### Calculated density of states near the Fermi level, surface energy, work function and mean nearest-neighbour distance for films that contain aluminium

Using VASP 6.6.1, the density of states near the Fermi level, surface energy, work function and mean nearest-neighbour distance of the 19 films that contain aluminium collected in this table were computed with PBEsol.

| crystal | crystal structure | film | DOS within 0.2 eV of the Fermi level (states/eV per atom) | surface energy (J/m²) | work function (eV) | mean nearest-neighbour distance (Å) |
|---|---|---|---|---|---|---|
| Li9Al4(001) | P-1 | 15.4 Å | 0.27 | 0.8 | 2.9 | 2.6843 |
| Ta2AlC(11-20) | R-3m | 7.7 Å | 0.60 | 2.8 | 3.8 | 2.2890 |
| Al4RuMo(010) | Cmmm | 16.9 Å | 0.64 | 1.2 | 3.8 | 2.5808 |
| MgAl(10-10) | R-3m | 5.3 Å | 0.45 | 0.8 | 3.9 | 2.7919 |
| Nb3Al8(100) | C2/m | 9.2 Å | 0.50 | 2.1 | 4.1 | 2.6913 |
| TaAlSiC(11-20) | R3m | 6.1 Å | 0.42 | 2.1 | 4.1 | 2.1192 |
| AlAg(11-20) | WC type | 5.8 Å | 0.33 | 1.0 | 4.1 | 2.6462 |
| TiAl3CuPt(010) | Amm2 | 7.4 Å | 0.63 | 2.0 | 4.2 | 2.5757 |
| Al4CdPt(11-20) | R-3m | 4.3 Å | 0.55 | 1.2 | 4.2 | 2.5265 |
| TiAl2(001) | Cmcm | 7.5 Å | 0.83 | 1.9 | 4.2 | 2.7061 |
| Al2Pt(111) | antifluorite | 10.2 Å | 0.42 | 1.3 | 4.3 | 2.5164 |
| AlAg4(10-11) | R-3m | 7.5 Å | 0.24 | 1.1 | 4.3 | 2.7097 |
| Al4CuPt(101) | P4/mmm | 13.4 Å | 0.40 | 1.4 | 4.3 | 2.4835 |
| AlAgAu(11-20) | R3m | 5.9 Å | 0.30 | 1.1 | 4.4 | 2.5552 |
| TiAlRu2(110) | Heusler | 6.4 Å | 0.66 | 2.6 | 4.7 | 2.5347 |
| NbAl2Ru3(010) | Cmmm | 19.1 Å | 0.45 | 2.4 | 4.7 | 2.5989 |
| AlGaSbP(11-20) | R3m | 6.1 Å | 0.24 | 0.7 | 4.8 | 2.4199 |
| AlPd(110) | CsCl type | 12.9 Å | 0.34 | 1.4 | 4.8 | 2.5891 |
| AlFe3(110) | Fm-3m | 6.0 Å | 0.99 | 2.5 | 4.8 | 2.4214 |

Crystals with a higher surface energy tend to have a higher density of states near the Fermi level as well. One deviation concerns TaAlSiC(11-20) and Al4RuMo(010), where the surface energy is higher for TaAlSiC(11-20) (2.1 J/m², compared with 1.2 J/m² for Al4RuMo(010)) but the density of states near the Fermi level of TaAlSiC(11-20) (0.42 states/eV per atom) is lower than that of Al4RuMo(010) (0.64 states/eV per atom). Another exception concerns AlPd(110) and MgAl(10-10): AlPd(110) has the higher surface energy of the two (1.4 J/m² versus 0.8 J/m²), yet its density of states near the Fermi level (0.34 states/eV per atom) is lower than that of MgAl(10-10) (0.45 states/eV per atom). Averaged over the 3 entries that contain titanium, the density of states near the Fermi level is 0.71 states/eV per atom, whereas the remaining crystals average 0.45 states/eV per atom.